**Calculated change in volume per atom and distance to the site's neighbours for point defects in crystals that contain hafnium**

Below, the change in volume per atom and distance to the site's neighbours of 9 point defects in crystals that contain hafnium are shown. These values were obtained from PET-OMat-S calculations in UPET 0.3.1.

| crystal | crystal structure | defect | change in volume (%) | mean distance to neighbours (Å) |
|---|---|---|---|---|
| ZrHf | R-3m | 6.25% Sc | 0.20 | 3.2184 |
| HfCu2P2 | P-3m1 | Sc-doped, cell of 30 atoms | 0.10 | 2.6753 |
| HfSn3S8 | R-3m | Bi-doped, cell of 48 atoms | 3.68 | 2.6209 |
| HfNiSn | half-Heusler | Al-doped, cell of 24 atoms | -0.88 | 2.5892 |
| Sr2HfRuO6 | I4/m | 8.33% Cl | 5.42 | 2.3901 |
| HfTi7N4 | Amm2 | P-doped, cell of 24 atoms | 4.58 | 2.3094 |
| HfTi3C3N | R3m | Zr-doped, cell of 32 atoms | 0.24 | 2.2562 |
| Hf4Ti2C3N3 | C2/m | 16.7% B | 0.91 | 2.2477 |
| Hf3Ge3N8 | P-6 | Al-doped, cell of 28 atoms | 0.13 | 1.9134 |

- The distance to the site's neighbours ranges from 1.9134 Å for Al-doped Hf3Ge3N8 to 3.2184 Å for ZrHf with 6.25% Sc.
- Between change in volume per atom and distance to the site's neighbours, no clear connection appears in this table.
- A mean distance to the site's neighbours of 2.1817 Å is obtained for the 4 crystals that contain nitrogen. The remaining crystals give 2.6988 Å.